# Worked example with crystals of space group Cmmm and their lattice parameter a, minimum direct gap and density

Each row of the table below is one of 12 crystals of space group Cmmm. The columns give the lattice parameter a, minimum direct gap and density, which we calculated with LDA+U in SIESTA 5.4.2. These results did not show whether each of the crystals can be made in practice, and some of them exist only on paper.

| crystal | a (Å) | minimum direct gap (eV) | density (g/cm³) |
|---|---|---|---|
| Ti2SnPb3O9 | 5.606 | 2.616 | 8.7 |
| HfGeO4 | 6.465 | 1.409 | 8.1 |
| Ba3ZrHf2O9 | 5.845 | 3.493 | 7.9 |
| Ba3ZrSn2O9 | 5.824 | 2.365 | 7.0 |
| Ba3Ti2SnO9 | 5.673 | 2.783 | 6.6 |
| GeSnO4 | 6.417 | 0.651 | 6.6 |
| SnSiO4 | 6.229 | 1.977 | 5.9 |
| Sr3Ti2SnO9 | 5.565 | 2.949 | 5.6 |
| SiGeO4 | 6.017 | 2.934 | 5.4 |
| TiGeO4 | 6.363 | 1.290 | 5.2 |
| Ca3Ti2SnO9 | 5.502 | 3.102 | 4.5 |
| TiSiO4 | 6.177 | 1.278 | 4.3 |

The largest minimum direct gap in the table belonged to Ba3ZrHf2O9, with 3.493 eV, and the smallest to GeSnO4, with 0.651 eV. Next we compared the lattice parameter a with the minimum direct gap. Crystals with a larger lattice parameter a mostly had a smaller minimum direct gap, though not in every case. The trend did not hold for every pair. Ba3ZrHf2O9 had the larger lattice parameter a (5.845 Å against 5.606 Å), yet its minimum direct gap (3.493 eV) was larger than that of Ti2SnPb3O9 (2.616 eV). Likewise, HfGeO4 had a larger lattice parameter a than TiSiO4 (6.465 Å versus 6.177 Å). Its minimum direct gap, however, was larger: we obtained 1.409 eV for HfGeO4 and 1.278 eV for TiSiO4. The mean minimum direct gap was 1.571 eV for the 4 crystals that contain germanium and 2.570 eV for all the others.